The lattice parameter a, formation energy, density of states near the Fermi level and Fermi velocity of 12 crystals of space group Pmmm that contain aluminium are collected here. Each value is the result of a calculation with PBEsol in Quantum ESPRESSO 7.5.

| crystal | a (Å) | formation energy (eV/atom) | DOS within 0.2 eV of the Fermi level (states/eV per atom) | mean Fermi velocity (×10⁵ m/s) |
|---|---|---|---|---|
| ScVAl2 | 2.821 | −0.26 | 0.83 | 2.76 |
| Mn2AlCu | 2.679 | 0.01 | 0.80 | 3.15 |
| Ti2AlCu | 2.879 | −0.25 | 0.96 | 3.17 |
| TaAlCoRu | 3.061 | −0.45 | 0.65 | 3.18 |
| AlFe2Cu | 2.544 | −0.08 | 0.53 | 3.75 |
| Ta2AlCu | 2.810 | −0.07 | 0.52 | 3.76 |
| TiNbAl2 | 2.815 | −0.37 | 0.65 | 3.88 |
| TiAl2Mo | 2.723 | −0.30 | 0.56 | 3.98 |
| TiAl2W | 2.719 | −0.22 | 0.52 | 4.15 |
| AlCuRe2 | 2.686 | 0.26 | 0.87 | 4.56 |
| NbAlCuRu | 3.079 | −0.23 | 0.51 | 5.13 |
| AlCu3 | 2.706 | −0.15 | 0.28 | 10.12 |

The lattice parameter a ranges from 2.544 Å for AlFe2Cu to 3.079 Å for NbAlCuRu. The formation energy mostly runs against the lattice parameter a. A larger lattice parameter a usually comes with a lower formation energy. Not every crystal fits. NbAlCuRu has the larger lattice parameter a (3.079 Å, against 2.815 Å for TiNbAl2) but the higher formation energy (−0.23 eV/atom, against −0.37 eV/atom).